## Results: gap between filled and empty levels and maximum atomic spin moment for point defects in crystals that contain germanium

The table below lists the gap between filled and empty levels and maximum atomic spin moment of 9 point defects in crystals that contain germanium, which I calculated with revPBE in SIESTA. Before these calculations I had relaxed all crystal structures with PBEsol.

```
crystal     crystal structure                                      defect  gap between filled and empty levels (eV)  max. spin moment of an atom (μB)
Si5GeN8                   I-4  Si vacancy (site 2 of 2), cell of 27 atoms                                      0.00                              0.54
ZrHfSiGeO8                I-4                Hf vacancy, cell of 47 atoms                                      0.02                              0.49
Hf2SiGeO8                 I-4                  Nb-doped, cell of 24 atoms                                      0.82                              0.80
SiGe2Sn3N8                 Pm                  In-doped, cell of 28 atoms                                      0.00                              0.24
Mg2SiGeO6                  R3         Mg-on-Ge antisite, cell of 40 atoms                                      0.00                              0.18
Ge3Sn3N8                 R-3m                Sn vacancy, cell of 27 atoms                                      0.00                              0.62
Si2GeN4                    Pm                   C-doped, cell of 28 atoms                                      0.54                              0.70
GeO2                   P3_121                Ge vacancy, cell of 26 atoms                                      0.49                              1.00
SrTiGeO5               P2_1/c                  Ga-doped, cell of 32 atoms                                      0.00                              0.24
```

- Of all entries, the Ge vacancy in GeO2 comes out with the largest maximum atomic spin moment (1.00 μB). The smallest maximum atomic spin moment is that of the Mg-on-Ge antisite in Mg2SiGeO6, at 0.18 μB.
- As a rule in this table, a larger maximum atomic spin moment goes together with a larger gap between filled and empty levels.
- An exception is the Sn vacancy in Ge3Sn3N8: its maximum atomic spin moment is larger than that of the Hf vacancy in ZrHfSiGeO8 (0.62 μB against 0.49 μB), yet its gap between filled and empty levels is smaller (0.00 eV against 0.02 eV).